Summary of mean nearest-neighbour distance and density in crystals that contain arsenic

Using SevenNet with SevenNet-l3i5, we computed the mean nearest-neighbour distance and density of 10 crystals that contain arsenic. The table summarizes the results. The mean atomic mass is not a calculated result but follows from the formula.

```
crystal,mean atomic mass (u),mean nearest-neighbour distance (Å),density (g/cm³)
Al3SbAsP (P3m1),51,2.48,3.5
Ga4AsP3 (Amm2),56,2.39,4.3
AlGaIn2AsP3 (R3m),62,2.46,4.2
AlInAsP (I2_12_12_1),62,2.47,4.1
Al5In2As7 (I-4m2),64,2.52,4.2
Al3Ga2InAs6 (Cm),65,2.50,4.4
AlGaIn2As4 (Pm),78,2.54,4.9
AlGa2InSb3As (Cm),90,2.62,5.0
LaPd2As2 (I4/mmm),100,2.71,8.3
Tl3AsSe3 (R3m),132,2.76,6.9
```

Crystals with a higher density tend to have a higher mean atomic mass as well. Despite a density of 4.3 g/cm³, higher than the 4.2 g/cm³ of AlGaIn2AsP3, Ga4AsP3 has a mean atomic mass of 56 u, which is lower than the 62 u of AlGaIn2AsP3. These results say nothing about whether each crystal can be made, and some are known only on paper.